For 12 crystals that contain fluorine, the table gives the maximum atomic spin moment, mean nearest-neighbour distance and density as we calculate them with PBE, using VASP 6.6.1.

| crystal | structure | max. spin moment of an atom (μB) | mean nearest-neighbour distance (Å) | density (g/cm³) |
|---|---|---|---|---|
| Ga2FeF9 | P-3m1 | 4.181 | 1.92 | 3.542 |
| Li3CuF6 | R-3 | 1.068 | 1.93 | 3.116 |
| MnWF6 | R-3 | 4.517 | 2.00 | 4.437 |
| MgCoF4 | Cmmm | 2.703 | 2.02 | 3.771 |
| KNaCoF4 | I4mm | 2.591 | 2.14 | 3.131 |
| K3CrF7 | P4/mbm | 1.875 | 2.17 | 2.758 |
| GdScF6 | P-3m1 | 6.785 | 2.19 | 4.638 |
| K6CrRhF12 | R-3m | 2.807 | 2.25 | 2.890 |
| Cs2NaMnF6 | Fm-3m | 3.673 | 2.26 | 4.367 |
| K6CrIrF12 | R-3m | 2.807 | 2.27 | 3.275 |
| KAl2MoF6 | Fm-3m | 2.504 | 2.33 | 2.671 |
| Cs3FeF6 | Fm-3m | 4.158 | 2.35 | 4.240 |

Of all entries, GdScF6 shows the highest density (4.638 g/cm³) and KAl2MoF6 the lowest density (2.671 g/cm³). We see density and maximum atomic spin moment move together in most rows: a crystal with a higher density usually has a larger maximum atomic spin moment.

Li3CuF6 and KAl2MoF6 go against this tendency. The density of Li3CuF6 is higher (3.116 g/cm³ against 2.671 g/cm³), yet its maximum atomic spin moment is smaller (1.068 μB against 2.504 μB). The tendency fails for KNaCoF4 and K6CrRhF12 too. Here KNaCoF4 reaches the higher density (3.131 g/cm³ against 2.890 g/cm³), and yet the maximum atomic spin moment of KNaCoF4 is smaller than that of K6CrRhF12, at 2.591 μB compared with 2.807 μB. Among the crystals that contain potassium, 5 in all, the mean density is 2.945 g/cm³. For the rest it is 4.016 g/cm³. PBE usually gives volumes slightly larger than measured, and so densities slightly too low. Whether all of these crystals can be made lies outside what such calculations show, and some are known only on paper.